Calculations with r2SCAN, run in GPAW, supplied the maximum atomic spin moments of the 8 crystals that contain selenium collected in the table below. All values refer to crystal structures that were relaxed beforehand with rev-vdW-DF2. The mean atomic mass listed in the table is not a result of the calculations. It follows directly from the chemical formula.

| crystal | structure | mean atomic mass (u) | max. spin moment of an atom (μB) |
|---|---|---|---|
| Co2SeS | P4mm | 57 | 0.449 |
| VMo3SeS7 | P3m1 | 54 | 0.963 |
| VWSe4 | P-6m2 | 92 | 1.061 |
| VWTe2Se2 | P3m1 | 108 | 1.073 |
| VWTeSe3 | P3m1 | 100 | 1.117 |
| VPt2Se3S3 | P3m1 | 86 | 1.454 |
| CrTeSe | P3m1 | 86 | 2.739 |
| FeCuTeSe | Pmm2 | 81 | 3.227 |

The mean atomic mass and the maximum atomic spin moment show no clear connection in this table. Taken as a group, the 4 crystals that contain tellurium reach an average maximum atomic spin moment of 2.039 μB, whereas the rest average 0.982 μB. Of all the crystals listed, FeCuTeSe has the largest maximum atomic spin moment, namely 3.227 μB, and Co2SeS the smallest, namely 0.449 μB.